The following values of maximum gap near the Fermi level and defect formation energy were obtained from PBEsol calculations in VASP for 16 point defects in crystals that contain silicon.

| crystal | crystal structure | defect | max. gap near the Fermi level (eV) | defect formation energy (eV) |
|---|---|---|---|---|
| Si7Ge | Pm | H interstitial, cell of 33 atoms | 0.296 | 1.354 |
| SiSn | zinc blende | Si-on-Sn antisite, cell of 32 atoms | 0.384 | -0.293 |
| SiGe | Cm | Ge-on-Si antisite (next to 3 Ge and 1 Si), cell of 36 atoms | 0.401 | 0.012 |
| Si2Ge | Cm | Ge-on-Si antisite (site 3 of 5), cell of 36 atoms | 0.424 | 0.033 |
| Si4SnC5 | R3m | Si vacancy (site 2 of 4), cell of 39 atoms | 0.454 | 7.139 |
| In2Si2O7 | C2/m | Cu interstitial, cell of 34 atoms | 0.905 | 3.330 |
| ZnSiAs2 | I2_12_12_1 | Zn vacancy, −1% biaxial strain in the (100) plane, cell of 31 atoms | 0.949 | 2.065 |
| MgSiAs2 | I-42d | Mg vacancy, cell of 31 atoms | 1.132 | 3.118 |
| TiSi4C5 | Cm | C-on-Si antisite (site 4 of 4), cell of 30 atoms | 1.225 | 3.750 |
| ZnSiN2 | R3m | Zn-on-Si antisite, −1.2% biaxial strain in the (0001) plane, cell of 28 atoms | 1.407 | 1.895 |
| SiC3 | P-4m2 | C-on-Si antisite, +1% biaxial strain in the (001) plane, cell of 32 atoms | 1.466 | 0.126 |
| SnSiO4 | Cmmm | Si vacancy, +1.5% biaxial strain in the (010) plane, cell of 23 atoms | 1.905 | 13.006 |
| SiGe3O8 | C2/m | Si-on-Ge antisite (site 2 of 2), cell of 36 atoms | 2.264 | -2.946 |
| SiGeSn2O8 | C2 | Ge-on-Sn antisite, cell of 24 atoms | 2.813 | -0.887 |
| MgSiO3 | Pnma | Si-on-Mg antisite, cell of 40 atoms | 2.844 | 5.728 |
| SiO2 | P4_32_12 | H interstitial, cell of 25 atoms | 3.369 | 2.400 |

- Of all crystals listed, the Si vacancy in SnSiO4 has the highest defect formation energy (13.006 eV), while the Si-on-Ge antisite in SiGe3O8 has the lowest (-2.946 eV).
- Knowing the maximum gap near the Fermi level of a crystal in this table gives no clear indication of its defect formation energy.
- For the Ge-on-Sn antisite in SiGeSn2O8 and the Si-on-Mg antisite in MgSiO3, the maximum gap near the Fermi level is nearly equal (2.813 eV and 2.844 eV), while the defect formation energy differs markedly (-0.887 eV and 5.728 eV).
- The mean defect formation energy is -0.487 eV for the 5 crystals that contain germanium and 3.842 eV for the others.

The defects are neutral, and their energies refer to atoms exchanged with the pure elements.